### Lattice parameter a and density for a set of crystals of space group Pmm2 that contain nitrogen

This table gives the lattice parameter a and density of 11 crystals of space group Pmm2 that contain nitrogen, as obtained from PBE calculations carried out in CP2K.

```
crystal     a (Å)  density (g/cm³)
TaMoN2     2.8712             12.0
Nb2CN      2.8786              7.7
In6As4PN   4.2239              5.4
TaNb3CN3   2.8734              9.7
TaNbN2     2.8832             11.5
TaVN2      2.7856             11.0
YScAl2N4   3.0806              4.6
YScGaInN4  3.2638              6.3
BaCaIN     4.0495              3.8
Y2ScAsN4   3.9236              4.7
TaWN2      2.8819             15.5
```

Looking down the table, one sees that the lattice parameter a mostly runs opposite to the density: crystals with a higher density usually have a smaller lattice parameter a. The trend does not hold for TaWN2 and TaVN2. Although TaWN2 has the higher density of the two (15.5 g/cm³ against 11.0 g/cm³), its lattice parameter a is larger than that of TaVN2 (2.8819 Å against 2.7856 Å). In6As4PN and YScAl2N4 are likewise an exception, since In6As4PN has the higher density, 5.4 g/cm³ compared with 4.6 g/cm³, but a lattice parameter a that is larger: 4.2239 Å compared with 3.0806 Å. For the 5 crystals that contain tantalum, the mean density comes to 11.9 g/cm³. The other crystals give a mean of 5.4 g/cm³.